**Exercise: comparing substitution energy, density of states near the Fermi level and distance to the site's neighbours across point defects in crystals that contain niobium**

For this exercise, 7 point defects in crystals that contain niobium were calculated with r2SCAN+D3(BJ)-ATM in the unnamed code, and the table gives their substitution energy, density of states near the Fermi level and distance to the site's neighbours.

| crystal | crystal structure | defect | substitution energy (eV) | DOS within 0.4 eV of the Fermi level (states/eV per atom) | mean distance to neighbours (Å) |
|---|---|---|---|---|---|
| Nb2CN | P-6m2 | B-doped, cell of 48 atoms | 1.5 | 0.498 | 2.2579 |
| NbS2 | CdI2 type | N-doped, cell of 27 atoms | 0.8 | 0.426 | 1.9999 |
| NbWSi2C4 | P3m1 | B-doped, cell of 32 atoms | 0.6 | 0.334 | 2.0899 |
| NbB2 | P6/mmm | Ti-doped, cell of 24 atoms | −1.2 | 0.305 | 2.4083 |
| NbO | Pm-3m | S-doped, cell of 24 atoms | 4.1 | 0.380 | 2.3085 |
| Nb3S4 | P6_3/m | P-doped, cell of 28 atoms | 0.7 | 0.377 | 2.5346 |
| NbSiC2 | P6_3mc | As-doped, cell of 32 atoms | 1.3 | 0.378 | 2.4272 |

Looking down the density of states near the Fermi level column, the largest value belongs to B-doped Nb2CN (0.498 states/eV per atom) and the smallest to Ti-doped NbB2 (0.305 states/eV per atom). On the whole, a higher substitution energy goes with a higher density of states near the Fermi level in this table. Check S-doped NbO and B-doped Nb2CN for yourself. S-doped NbO has the higher substitution energy (4.1 eV, against 1.5 eV for B-doped Nb2CN), yet its density of states near the Fermi level (0.380 states/eV per atom) is lower than that of B-doped Nb2CN (0.498 states/eV per atom). These are neutral defects. Their energies are for exchange of atoms with the pure elements.